# Table of formation energy, mean nearest-neighbour distance and Fermi velocity for crystals of four elements

The formation energy, mean nearest-neighbour distance and Fermi velocity of 9 crystals of four elements were obtained from PW91 calculations run in SIESTA, and the results are tabulated here. The mean atomic mass was obtained from the formula of each crystal, not from the calculations.

| crystal | structure | formation energy (eV/atom) | mean nearest-neighbour distance (Å) | mean Fermi velocity (×10⁵ m/s) | mean atomic mass (u) |
|---|---|---|---|---|---|
| NiCuPdSn | F-43m | -0.180 | 2.68 | 6.9 | 86.84 |
| InNiCuPd | F-43m | -0.155 | 2.68 | 6.0 | 85.87 |
| HfNbCN | P3m1 | -1.213 | 2.25 | 4.7 | 74.35 |
| ZrHfCN | P3m1 | -1.374 | 2.31 | 5.1 | 73.93 |
| ZnNiCuPd | F-43m | -0.237 | 2.56 | 7.1 | 73.51 |
| AlNiCuAg | F-43m | -0.053 | 2.62 | 7.8 | 64.27 |
| HfTiCN | P3m1 | -1.297 | 2.21 | 4.0 | 63.09 |
| BaTiPCl | R3m | -1.287 | 2.74 | 1.2 | 62.91 |
| TiVCN | R3m | -1.225 | 2.09 | 4.2 | 31.21 |

The Fermi velocity ranged from 1.2 ×10⁵ m/s for BaTiPCl to 7.8 ×10⁵ m/s for AlNiCuAg. Where the formation energy was higher, the Fermi velocity was usually higher too. The tendency did not hold for InNiCuPd and ZnNiCuPd. InNiCuPd had a formation energy of -0.155 eV/atom and a Fermi velocity of 6.0 ×10⁵ m/s, while ZnNiCuPd had -0.237 eV/atom and 7.1 ×10⁵ m/s, so the higher formation energy came with the lower Fermi velocity. These calculations did not establish that all of the crystals can be made. Some of them have been described only on paper.